### Volume per atom, Fermi velocity and density of states near the Fermi level of crystals of space group P3m1

The following table gathers the volume per atom, Fermi velocity and density of states near the Fermi level of 12 crystals of space group P3m1. All values come from calculations with rSCAN, carried out in VASP.

```
crystal	volume per atom (Å³)	mean Fermi velocity (×10⁵ m/s)	DOS within 0.2 eV of the Fermi level (states/eV per atom)
HfWCN	11.13	3.630	0.37
InCuSnBi	25.22	8.643	0.49
CaGeCO	17.07	1.716	0.93
NbRuCN	10.80	2.997	0.60
NbWCN	10.76	3.904	0.24
WMoSiC	12.47	4.624	0.32
NbMoSiC	13.25	2.701	0.69
NbMoCN	10.77	3.393	0.30
AlWN2	11.00	2.427	0.65
HfMoCN	11.10	3.582	0.36
ZrHfCN	12.61	4.474	0.36
SrGeCO	19.12	2.021	0.95
```

The density of states near the Fermi level is highest for SrGeCO, where it reaches 0.95 states/eV per atom, and lowest for NbWCN, where it comes to 0.24 states/eV per atom. On the whole, crystals with a higher density of states near the Fermi level tend to have a lower Fermi velocity, although the trend is not without exceptions. The tendency does not hold for InCuSnBi and NbMoCN. With a higher density of states near the Fermi level (0.49 states/eV per atom against 0.30 states/eV per atom), InCuSnBi still has a higher Fermi velocity (8.643 ×10⁵ m/s against 3.393 ×10⁵ m/s). The 7 crystals that contain nitrogen have a mean density of states near the Fermi level of 0.41 states/eV per atom, while the remaining ones average 0.68 states/eV per atom.